# Minimum direct gaps of selected crystals that contain oxygen

The table lists the minimum direct gaps of 13 crystals that contain oxygen, calculated at the r2SCAN level with the unnamed plane-wave code. The crystal structures entering these calculations had been optimized with PBEsol. The mean atomic mass is fixed by the chemical formula and therefore does not depend on the calculations.

| crystal | minimum direct gap (eV) | mean atomic mass (u) |
|---|---|---|
| ZnCdO2 (P3m1) | 0.193 | 52 |
| Sr4RhSbO8 (C2/m) | 1.182 | 50 |
| K2NbSbO6 (Pmm2) | 2.222 | 39 |
| Ba2CaTi3O9 (Cmmm) | 2.371 | 40 |
| TiO2 (P2_1/c) | 2.709 | 27 |
| Cd2As2O7 (C2/m) | 2.883 | 44 |
| ZrTi2Pb3O9 (Cm) | 2.928 | 64 |
| LiMg6GaO8 (P4/mmm) | 3.814 | 22 |
| TiSi3Sn2O12 (P2) | 4.093 | 31 |
| ScTaO4 (Pnc2) | 4.118 | 48 |
| ZrO2 (P4_2/nmc) | 4.711 | 41 |
| Y2O3 (Ia-3) | 4.784 | 45 |
| ZrHfO4 (C2/m) | 4.953 | 56 |

Within this table, no clear relation between the mean atomic mass and the minimum direct gap is apparent. The 3 crystals that contain zirconium have a mean minimum direct gap of 4.197 eV, compared with 2.837 eV for the remaining entries. The largest minimum direct gap in the table, 4.953 eV, belongs to ZrHfO4, and the smallest, 0.193 eV, to ZnCdO2.